# Calculated volume per atom and density for crystals of space group P-31m

I ran 11 crystals of space group P-31m through VASP at the PBE level. The table gives their volume per atom and density. The mean atomic mass column comes straight from the formula, not from the calculations.

| crystal | volume per atom (Å³) | mean atomic mass (u) | density (g/cm³) |
|---|---|---|---|
| Bi6O | 27.89 | 181 | 11 |
| B6N | 6.32 | 11 | 3 |
| PdPt2Se6 | 21.49 | 108 | 8 |
| TiNbTe3 | 25.34 | 105 | 7 |
| BaSi12 | 20.20 | 36 | 3 |
| MnB6 | 8.44 | 17 | 3 |
| Hf6F | 20.11 | 156 | 13 |
| Ti6O | 15.36 | 43 | 5 |
| Al6O | 14.85 | 25 | 3 |
| ZrBr3 | 32.19 | 83 | 4 |
| HfSn2Te6 | 33.36 | 131 | 7 |

There is a rough trend. A higher mean atomic mass mostly comes with a higher density. Compare Bi6O with Hf6F. Bi6O has a higher mean atomic mass (181 u against 156 u). Its density, though, is lower: 11 g/cm³ against 13 g/cm³. Each atom in Bi6O takes up 27.89 Å³, in Hf6F only 20.11 Å³. So Bi6O is less dense, although its atoms are heavier.